## Computed defect formation energy, maximum shift of a host atom and outward shift of the neighbours for point defects in crystals that contain selenium

I calculated the defect formation energy, maximum shift of a host atom and outward shift of the neighbours of 16 point defects in crystals that contain selenium with r2SCAN+D3(BJ), using VASP 6.6.1, and collect the results in the table below.

```
crystal     crystal structure                                                defect  defect formation energy (eV)  max. shift of a host atom (Å)  mean outward shift of neighbours (Å)
ZrSe2               CdI2 type                          Zr vacancy, cell of 26 atoms                          6.83                            1.0                                  0.08
Mo2Se3S                  P3m1   Mo vacancy (next to 3 S and 3 Se), cell of 23 atoms                          6.09                            0.1                                  0.00
MoSe2                P6_3/mmc                          Mo vacancy, cell of 23 atoms                          5.68                            0.0                                 -0.04
WMoSe4                   Pmmn                   Se-on-Mo antisite, cell of 24 atoms                          5.57                            0.2                                  0.10
Mo4Se7S                  P3m1     Se-on-Mo antisite (site 1 of 4), cell of 36 atoms                          5.38                            0.2                                  0.16
ZrHfSnSe6                P3m1                          Sn vacancy, cell of 35 atoms                          4.91                            0.1                                 -0.08
ZrHf3SeS7                  Cm             S vacancy (site 7 of 7), cell of 23 atoms                          4.65                            0.1                                  0.07
WMoTeSe3                 P3m1  Mo vacancy (next to 3 Se and 3 Te), cell of 35 atoms                          4.15                            0.2                                 -0.03
Sn4SeS7                    Cm            Sn vacancy (site 3 of 4), cell of 23 atoms                          3.76                            1.1                                  0.02
W2TeSe2S                 P3m1   W vacancy (next to 3 Se and 3 Te), cell of 23 atoms                          3.19                            0.4                                  0.00
Sn2TeSeS2                P3m1   Sn vacancy (next to 3 S and 3 Se), cell of 23 atoms                          3.17                            1.7                                 -0.03
GaInSe2                  P3m1            Se vacancy (site 4 of 4), cell of 31 atoms                          2.38                            0.3                                 -0.25
ZrPtSe2S2                P3m1                   Se-on-Pt antisite, cell of 24 atoms                          2.19                            0.2                                  0.14
HfTiTe2Se2               P3m1    Te-on-Se antisite (next to 3 Ti), cell of 24 atoms                          0.73                            0.1                                  0.08
HfTiSe2S2                P2/m                    Se-on-S antisite, cell of 24 atoms                          0.41                            0.0                                  0.04
Hf2TeSe2S                P3m1                   Se-on-Te antisite, cell of 24 atoms                         -0.93                            0.0                                 -0.04
```

At 6.83 eV, the defect formation energy of the Zr vacancy in ZrSe2 is the highest in the table. The lowest defect formation energy, -0.93 eV, belongs to the Se-on-Te antisite in Hf2TeSe2S. Across this set, the maximum shift of a host atom does not follow the defect formation energy in any clear way. Defect energies are for neutral defects, with atoms taken from or returned to the pure elements.